# Maximum shift of a host atom and defect formation energy in a set of lead interstitials

Listed here are 9 lead interstitials together with their maximum shift of a host atom and defect formation energy, each value having been calculated at the MACE-MPA-0 level in MACE.

| crystal | crystal structure | defect | max. shift of a host atom (Å) | defect formation energy (eV) |
|---|---|---|---|---|
| SiPbC2 | P-4m2 | Pb interstitial, cell of 33 atoms | 2.34 | 4.4 |
| PbSb2O6 | P-31m | Pb interstitial, cell of 28 atoms | 1.84 | 2.6 |
| PbTe | rock salt | Pb interstitial, cell of 33 atoms | 0.42 | 2.4 |
| PbS | rock salt | Pb interstitial, cell of 33 atoms | 0.49 | 2.3 |
| CdPb2SeS2 | P-3m1 | Pb interstitial, cell of 25 atoms | 2.31 | 2.2 |
| Mg4PbAs2P2 | P4/mmm | Pb interstitial, cell of 37 atoms | 0.30 | 2.1 |
| Au4PbBi | F-43m | Pb interstitial, cell of 25 atoms | 1.38 | 1.9 |
| SnPbTe2 | R-3m | Pb interstitial, cell of 29 atoms | 3.03 | 1.5 |
| Ag5SnPbO6 | P312 | Pb interstitial, cell of 27 atoms | 1.49 | 1.3 |

The extremes of the defect formation energy in this set are the Pb interstitial in SiPbC2, at 4.4 eV, and the Pb interstitial in Ag5SnPbO6, at 1.3 eV, the former being the highest and the latter the lowest. The values of the maximum shift of a host atom and the defect formation energy vary independently of each other in this table, as far as can be seen. For the Pb interstitial in SiPbC2 the maximum shift of a host atom is 2.34 Å and for the Pb interstitial in CdPb2SeS2 it is 2.31 Å, nearly the same value, but the defect formation energy is 4.4 eV for the former and 2.2 eV for the latter.

All defects considered are neutral, with energies given for atoms exchanged with the pure elements.